# Calculated lattice parameter a and Fermi velocity for crystals of the WC type

Values of lattice parameter a and Fermi velocity for 8 crystals of the WC type. They were calculated in the unnamed code with r2SCAN. Mean atomic mass comes from the formula alone, not from the calculations.

```
crystal,a (Å),mean Fermi velocity (×10⁵ m/s),mean atomic mass (u)
MoN,2.8612,6.469,54.98
NbCu,2.7438,5.288,78.23
TaCu,2.7725,5.014,122.25
NbRu,2.8709,4.131,96.99
LuTe,4.0105,3.847,151.28
NbC,3.0581,3.732,52.46
ZrHf,3.2210,3.715,134.86
ZrCu,3.0799,3.552,77.39
```

The lattice parameter a mostly runs against the Fermi velocity. A higher Fermi velocity tends to mean a smaller lattice parameter a. LuTe goes against this: its Fermi velocity is higher than that of ZrCu (3.847 ×10⁵ m/s against 3.552 ×10⁵ m/s), yet its lattice parameter a is larger (4.0105 Å against 3.0799 Å).